### Table of minimum direct gaps for crystals of three elements

Below are 8 crystals of three elements with their minimum direct gaps. The values come from calculations with r2SCAN, run in VASP. All calculations start from structures relaxed with PBEsol. Unlike the other values, the mean atomic mass follows directly from the formula.

\begin{tabular}{lrr}
\hline
crystal & minimum direct gap (eV) & mean atomic mass (u) \\
\hline
HgCdTe2 (P-4m2) & 0.3 & 142.1 \\
Sc3GaN4 (Cmmm) & 0.9 & 32.6 \\
Al2B3N5 (Cm) & 3.6 & 15.6 \\
MgZn3O4 (Cm) & 1.8 & 35.6 \\
MgZnO2 (I-42d) & 2.6 & 30.4 \\
Li4BrCl3 (C2/m) & 6.6 & 26.8 \\
LuAlO3 (R32) & 5.5 & 50.0 \\
GeSn5N8 (F-43m) & 0.8 & 55.6 \\
\hline
\end{tabular}

Where the mean atomic mass is higher, the minimum direct gap is mostly smaller. Compare LuAlO3 and Sc3GaN4. The mean atomic mass is higher for LuAlO3 (50.0 u) than for Sc3GaN4 (32.6 u). The minimum direct gap is larger for LuAlO3 (5.5 eV) than for Sc3GaN4 (0.9 eV). The minimum direct gap ranges from 0.3 eV for HgCdTe2 to 6.6 eV for Li4BrCl3.